For 6 crystals of space group P-62m that contain fluorine, I calculated the Poisson's ratio, volume per atom, transverse speed of sound and bulk modulus with SevenNet-0, using SevenNet. The values are collected below.

| crystal | Poisson's ratio | volume per atom (Å³) | transverse speed of sound (km/s) | bulk modulus (GPa) |
|---|---|---|---|---|
| Mg2SnF6 | 0.329 | 13.956 | 2.4 | 58 |
| Zn2SnF6 | 0.364 | 14.572 | 2.1 | 67 |
| ThNa2F6 | 0.319 | 13.619 | 2.0 | 50 |
| ThK2F6 | 0.318 | 16.537 | 1.9 | 42 |
| ThRb2F6 | 0.318 | 18.101 | 1.8 | 41 |
| ThCs2F6 | 0.328 | 20.057 | 1.7 | 40 |

Crystals with a higher transverse speed of sound tend to have a smaller volume per atom, although the trend is not strict. This does not hold for Mg2SnF6 and ThNa2F6. Although the transverse speed of sound of Mg2SnF6 is higher (2.4 km/s compared with 2.0 km/s), its volume per atom is larger (13.956 Å³ compared with 13.619 Å³). The volume per atom ranges from 13.619 Å³ for ThNa2F6 to 20.057 Å³ for ThCs2F6.